**Calculated maximum gap near the Fermi level and distance to the site's neighbours of point defects in crystals that contain germanium**

Below you will find 10 point defects in crystals that contain germanium. Their maximum gap near the Fermi level and distance to the site's neighbours were computed with PBEsol in VASP.

```
crystal    crystal structure                      defect  max. gap near the Fermi level (eV)  mean distance to neighbours (Å)
Li4GeO4                 Cmcm  Al-doped, cell of 36 atoms                                 4.1                             1.77
ZrHfGe2O8                I-4  Ga-doped, cell of 24 atoms                                 4.0                             1.86
Si5GeN8                  I-4   B-doped, cell of 28 atoms                                 3.5                             1.60
Si4GeSnN8                 P1   B-doped, cell of 28 atoms                                 2.6                             1.66
SiGe3O8                 Pmmm  Ga-doped, cell of 48 atoms                                 2.3                             1.92
Ge2SiN4                 Imma  Sb-doped, cell of 28 atoms                                 2.0                             2.08
Zn2SiGeP4                I-4   B-doped, cell of 32 atoms                                 1.0                             2.02
Zr3Ge3N8                R-3m   C-doped, cell of 28 atoms                                 1.0                             2.12
GeSb2Te4                   –             12.5% Pb, sheet                                 0.4                             3.15
Si5Ge                   P2/m                        5% B                                 0.3                             2.06
```

The distance to the site's neighbours ranges from 1.60 Å for B-doped Si5GeN8 up to 3.15 Å for GeSb2Te4 with 12.5% Pb. If you compare pairs of crystals, the one with the larger maximum gap near the Fermi level mostly has the smaller distance to the site's neighbours. The tendency does not hold for Al-doped Li4GeO4 and B-doped Si5GeN8. The maximum gap near the Fermi level of Al-doped Li4GeO4 is 4.1 eV and that of B-doped Si5GeN8 is 3.5 eV, but the distance to the site's neighbours of Al-doped Li4GeO4 (1.77 Å) is larger than that of B-doped Si5GeN8 (1.60 Å).